# Band gap, formation energy and mean nearest-neighbour distance in a set of crystals of space group P4_2/mnm

This table holds calculated band gap, formation energy and mean nearest-neighbour distance for 15 crystals of space group P4_2/mnm. The method was PBE, run in Quantum ESPRESSO. Bear in mind that the mean atomic mass is not a computed value. The formula fixes it.

| crystal | mean atomic mass (u) | band gap (eV) | formation energy (eV/atom) | mean nearest-neighbour distance (Å) |
|---|---|---|---|---|
| Li3AuO3 | 37.97 | 1.878 | -1.39 | 1.95 |
| Al2TeO6 | 30.84 | 1.758 | -2.07 | 1.92 |
| In2MoO6 | 46.84 | 0.880 | -1.62 | 1.98 |
| Al2MoO6 | 27.32 | 0.862 | -2.45 | 1.90 |
| ZnO | 40.69 | 0.783 | -1.39 | 1.97 |
| Ga2MoO6 | 36.82 | 0.624 | -1.76 | 1.94 |
| In3Ru | 111.38 | 0.263 | -0.14 | 2.69 |
| V2Al | 42.96 | 0.000 | -0.19 | 2.48 |
| CuH2 | 21.85 | 0.000 | 0.26 | 1.64 |
| CaBi2O6 | 61.56 | 0.000 | -1.24 | 2.17 |
| Ta2Al | 129.63 | 0.000 | -0.25 | 2.66 |
| NbO2 | 41.63 | 0.000 | -2.52 | 2.03 |
| AlW2 | 131.55 | 0.000 | -0.04 | 2.57 |
| VO2 | 27.65 | 0.000 | -2.36 | 1.92 |
| TaO2 | 70.98 | 0.000 | -2.57 | 2.02 |

The mean nearest-neighbour distance ranges from 1.64 Å for CuH2 to 2.69 Å for In3Ru. Compare the mean atomic mass with the mean nearest-neighbour distance. In most cases the crystal whose mean atomic mass is higher also has the larger mean nearest-neighbour distance. TaO2 and V2Al break the pattern. With 70.98 u against 42.96 u, TaO2 has the higher mean atomic mass. Its mean nearest-neighbour distance of 2.02 Å is smaller than the 2.48 Å of V2Al. The same happens with In2MoO6 and NbO2. Of the two, In2MoO6 has the higher mean atomic mass: 46.84 u as against 41.63 u. But the mean nearest-neighbour distance of In2MoO6 is smaller than that of NbO2, at 1.98 Å as against 2.03 Å. In the series VO2 1.92 Å, NbO2 2.03 Å, TaO2 2.02 Å, one element moves down a group. The mean nearest-neighbour distance does not change in one direction, though.